Change in volume per atom, distance to the site's neighbours and maximum gap near the Fermi level of point defects in crystals that contain arsenic

The table below lists change in volume per atom, distance to the site's neighbours and maximum gap near the Fermi level for 19 point defects in crystals that contain arsenic. These are calculated values, obtained with r2SCAN using VASP.

```
crystal	crystal structure	defect	change in volume (%)	mean distance to neighbours (Å)	max. gap near the Fermi level (eV)
Ca2AsI	P3m1	25% Sn	3.3	3.092	0.931
Al3GaSb3As	R3m	Sn-doped, cell of 32 atoms	2.0	2.819	0.397
Ga6As5P	P3m1	In-doped, cell of 36 atoms	1.2	2.571	1.054
Al3As2P	Imm2	Sn-doped, cell of 30 atoms	1.2	2.585	1.758
Tl2SnAs2S6	P-3	Pb-doped, cell of 33 atoms	1.1	2.657	1.261
B5Sb2AsP2	R3m	Bi-doped, cell of 30 atoms	0.9	2.272	0.461
K2SnAs2	Ibam	Sb-doped, cell of 30 atoms	0.5	2.715	0.562
Al2AsP	P-4m2	Si-doped, cell of 32 atoms	0.2	2.448	1.236
BeSiAs2	I-42d	Ge-doped, cell of 32 atoms	0.1	2.330	0.918
CoAsS	P2_13	25% P	0.0	2.265	0.621
MgGa2SnAs4	I-42m	Al-doped, cell of 32 atoms	0.0	2.476	0.868
Al2SbAs	R3m	Sn-doped, cell of 28 atoms	-0.1	2.611	0.634
Al5GaAs6	Cm	S-doped, cell of 36 atoms	-0.1	2.464	1.803
Ca2AsCl	P3m1	S-doped, cell of 36 atoms	-0.6	2.774	2.108
AlInAs2	Cm	Ti-doped, cell of 24 atoms	-0.9	2.509	0.745
SrCd2As2	P-3m1	Cu-doped, cell of 30 atoms	-1.4	2.699	0.596
In5As4P	Cm	6.67% Zn	-1.9	2.450	0.369
In6AsN5	R3	16.7% Ti	-2.1	1.969	0.728
Al3SbAs2	P3m1	P-doped, cell of 24 atoms	-3.2	2.395	1.188
```

At the top end of the maximum gap near the Fermi level column sits S-doped Ca2AsCl with 2.108 eV. At the bottom end sits In5As4P with 6.67% Zn with 0.369 eV. The maximum gap near the Fermi level does not say much about the distance to the site's neighbours here. The two do not follow any clear pattern. The maximum gap near the Fermi level is almost identical for Ca2AsI with 25% Sn (0.931 eV) and Ge-doped BeSiAs2 (0.918 eV), while the distance to the site's neighbours is quite different: 3.092 Å against 2.330 Å.